# Calculated elastic constant C11, volume per atom and bulk modulus of crystals of space group P6_3mc

We calculated the elastic constant C11, volume per atom and bulk modulus of 11 crystals of space group P6_3mc at the PBEsol level with the unnamed code. The values are listed in the table below.

```
crystal   C11 (GPa)  volume per atom (Å³)  bulk modulus (GPa)
Zn2CdSe3       87.3                24.195               58.78
NaHgP          97.3                25.265               33.21
NaCdP          99.8                25.059               32.51
NaZnP         129.6                21.961               41.78
ScGaAu        221.6                17.836              106.19
SnC           264.6                15.923              135.36
AlGaInN3      283.7                12.379              168.64
VSiC2         390.0                10.856              211.03
WSiC2         411.6                11.530              235.16
SiC           496.7                10.334              222.27
MoN           581.3                 9.821              366.95
```

The values of elastic constant C11 span the interval between 87.3 GPa, for Zn2CdSe3, and 581.3 GPa, for MoN. As a rule, though not in every case, the elastic constant C11 is lower for crystals whose volume per atom is larger. A comparison of NaHgP and Zn2CdSe3 runs against this tendency. NaHgP has the larger volume per atom of the two (25.265 Å³ against 24.195 Å³), while its elastic constant C11 (97.3 GPa) is higher than that of Zn2CdSe3 (87.3 GPa).